## On the Poisson's ratio, Debye temperature, volume per atom and formation energy of crystals of space group P-3m1

The table lists the Poisson's ratio, Debye temperature, volume per atom and formation energy of 12 crystals of space group P-3m1, calculated with PET-MAD-S 1.6 in UPET 0.3.1.

| crystal | Poisson's ratio | elastic Debye temperature (K) | volume per atom (Å³) | formation energy (eV/atom) |
|---|---|---|---|---|
| Hf3CN2 | 0.22 | 483.32 | 11.96 | -1.70 |
| CaPb2P2 | 0.32 | 164.89 | 27.83 | -0.62 |
| InAuPd2 | 0.37 | 214.15 | 17.26 | -0.26 |
| GeSn2S3 | 0.26 | 298.01 | 23.07 | -0.33 |
| HfTiVN3 | 0.27 | 614.38 | 9.96 | -1.70 |
| CaAg2S2 | 0.34 | 250.61 | 20.85 | -1.06 |
| Al6Cu2Ru | 0.30 | 435.22 | 16.23 | -0.27 |
| TaNb2C3 | 0.27 | 535.58 | 11.27 | -0.71 |
| Na5Li | 0.34 | 187.59 | 35.28 | 0.02 |
| Li2Ag3Au3 | 0.38 | 182.27 | 16.55 | -0.25 |
| LiLaCu2P2 | 0.28 | 370.88 | 16.15 | -0.91 |
| Cd2PbSe2S | 0.32 | 220.50 | 23.98 | -0.67 |

The highest Poisson's ratio in the table belongs to Li2Ag3Au3, the lowest Poisson's ratio to Hf3CN2. On the whole, a higher Poisson's ratio goes with a lower Debye temperature. InAuPd2 and CaPb2P2 go against this tendency: InAuPd2 has the higher Poisson's ratio of the two (0.37 against 0.32), yet its Debye temperature, 214.15 K, is higher than that of CaPb2P2, 164.89 K. The comparison of HfTiVN3 with Hf3CN2 gives one more exception. The Poisson's ratio is higher for HfTiVN3 (0.27) than for Hf3CN2 (0.22), whereas HfTiVN3's Debye temperature of 614.38 K is higher than the 483.32 K found for Hf3CN2.